### Films that contain zinc: mean nearest-neighbour distance and surface energy

This table gives the mean nearest-neighbour distance and surface energy of 8 films that contain zinc as calculated with PET-OMAD-S in UPET 0.3.1.

| crystal | crystal structure | film | mean nearest-neighbour distance (Å) | surface energy (J/m²) |
|---|---|---|---|---|
| ZnAl4Pd(100) | I422 | 6.2 Å | 2.52 | 1.2 |
| InGaZnO4(11-20) | R3m | 6.6 Å | 1.94 | 1.1 |
| ZnSnSb2(110) | I-42d | 8.9 Å | 2.67 | 0.5 |
| MgZnSe2(11-20) | P3m1 | 8.3 Å | 2.43 | 0.4 |
| Zn2Cd3Se3S2(010) | Cm | 4.2 Å | 2.36 | 0.3 |
| ZnCd2Te3(010) | Imm2 | 13.5 Å | 2.68 | 0.3 |
| ZnCdTe2(110) | I-42d | 4.5 Å | 2.62 | 0.2 |
| ZnHgTeSe(11-20) | R3m | 4.2 Å | 2.49 | 0.1 |

The largest mean nearest-neighbour distance in this set belongs to ZnCd2Te3(010) (2.68 Å) and the smallest to InGaZnO4(11-20) (1.94 Å). For this set of crystals, knowing the mean nearest-neighbour distance says little about the surface energy.